In this table, 13 crystals with the Heusler structure appear with their Fermi velocity, degree of spin polarisation near the Fermi level and net spin moment per atom. None of the numbers were measured. All were calculated with WC in FLEUR MaX-R8.1. All structures were first relaxed with PBEsol, and these relaxed structures were used here.

```
crystal	mean Fermi velocity (×10⁵ m/s)	degree of spin polarisation (%)	net moment per atom (μB)
LaCeMg2	1.212	55.8	0.23
MnNi2Sb	4.545	9.5	0.96
FeRu2Si	3.152	38.1	0.92
MnNi2Sn	4.376	28.0	0.98
CrFe2Si	1.050	98.3	0.50
CoRu2Sn	2.007	21.6	0.66
MnCoSn2	2.170	54.6	0.67
MnCo2Si	5.132	98.4	1.25
VFeRu2	3.078	8.2	1.02
Fe2ReSi	2.919	64.5	0.65
VFe2Si	1.635	80.8	0.20
ZrCo2Sn	3.762	62.2	0.50
MnCo2Ge	5.121	98.1	1.25
```

At the top end of the Fermi velocity range stands MnCo2Si with 5.132 ×10⁵ m/s. The bottom end is CrFe2Si with 1.050 ×10⁵ m/s. A higher Fermi velocity usually goes with a larger net spin moment per atom in this table, with some exceptions. For ZrCo2Sn and MnCoSn2 the tendency is reversed: Fermi velocity 3.762 ×10⁵ m/s against 2.170 ×10⁵ m/s, net spin moment per atom 0.50 μB against 0.67 μB, so ZrCo2Sn has the higher Fermi velocity but the smaller net spin moment per atom. For the crystals that contain manganese, 5 in number, the mean Fermi velocity is 4.269 ×10⁵ m/s. The rest come to 2.352 ×10⁵ m/s.